**Data set: films with (11-20) faces and their surface energy and work function**

The surface energy and work function of 18 films with (11-20) faces are given below. These values come from calculations with PBEsol in VASP.

```
crystal            crystal structure    film  surface energy (J/m²)  work function (eV)
Ta2C(11-20)                CdI2 type   6.2 Å                   3.88                 3.7
TiWC2(11-20)                    R-3m   6.1 Å                   3.35                 4.3
SiC(11-20)                      P3m1   9.3 Å                   2.74                 4.8
FeNi(11-20)                  WC type   4.9 Å                   2.62                 4.4
Ta2AsP(11-20)                  P-6m2   6.6 Å                   2.50                 4.5
ZrTiVN3(11-20)                  P3m1   9.1 Å                   2.49                 3.1
Al3Ir(11-20)                    R-3m   4.3 Å                   1.72                 4.5
TaInS2(11-20)                  P-6m2   9.8 Å                   1.22                 4.1
Ag3Au(11-20)                    R-3m   8.6 Å                   1.18                 4.5
La2CoCuO6(11-20)                 R-3  10.9 Å                   1.03                 5.5
LiCoSeO(11-20)                   R3m   9.4 Å                   0.98                 4.6
LiCdO2(11-20)                   R-3m   9.6 Å                   0.97                 5.6
GaCuPtAs(11-20)                 P3m1   3.8 Å                   0.96                 4.6
Al3GaBiAs3(11-20)                R3m   6.2 Å                   0.64                 4.9
Ga2SbAs(11-20)                   R3m   6.2 Å                   0.61                 4.8
SrZrO2(11-20)                    R3m   3.6 Å                   0.50                 2.5
Cu2SeBr(11-20)                   R3m   7.7 Å                   0.31                 5.3
Ba2N(11-20)                     R-3m   7.9 Å                   0.23                 2.0
```

Look at the column for the work function. Its largest entry, 5.6 eV, is that of LiCdO2(11-20). Its smallest entry, 2.0 eV, is that of Ba2N(11-20). Plotting the work function against the surface energy would give a scattered picture. In this table the two show no clear connection.